# Table of band gaps for crystals of space group Fd-3m

Listed below are 13 crystals of space group Fd-3m. Their band gaps were calculated in GPAW with GLLB-SC. The structures used had been relaxed with PBEsol. The mean atomic mass is not a calculated result. It follows from the formula.

| crystal | band gap (eV) | mean atomic mass (u) |
|---|---|---|
| Hf3N4 | 2.44 | 84.5 |
| AlTlO2 | 4.72 | 65.8 |
| MgZnSe2 | 1.26 | 61.9 |
| SnS2 | 2.28 | 60.9 |
| Sn3N4 | 1.42 | 58.9 |
| Cd2Sb2O7 | 2.09 | 52.8 |
| CsAlO2 | 8.20 | 48.0 |
| RbAlO2 | 7.22 | 36.1 |
| ScGaN2 | 2.98 | 35.7 |
| GeO2 | 5.51 | 34.9 |
| TiO2 | 5.75 | 26.6 |
| Si3N4 | 5.88 | 20.0 |
| SiO2 | 10.04 | 20.0 |

Of all entries, SiO2 has the largest band gap and MgZnSe2 the smallest band gap, with 10.04 eV and 1.26 eV. Where mean atomic mass is higher, band gap is mostly smaller.

For AlTlO2 the mean atomic mass is higher than for Cd2Sb2O7 (65.8 u, 52.8 u), but the band gap is larger (4.72 eV, 2.09 eV). Likewise, Hf3N4 has a higher mean atomic mass than Sn3N4 (84.5 u against 58.9 u) but a larger band gap (2.44 eV against 1.42 eV). RbAlO2 and ScGaN2 have nearly the same mean atomic mass (36.1 u, 35.7 u) but clearly different band gap (7.22 eV, 2.98 eV). Crystals that contain oxygen (7 of them) average 6.22 eV in band gap, against 2.71 eV for the others.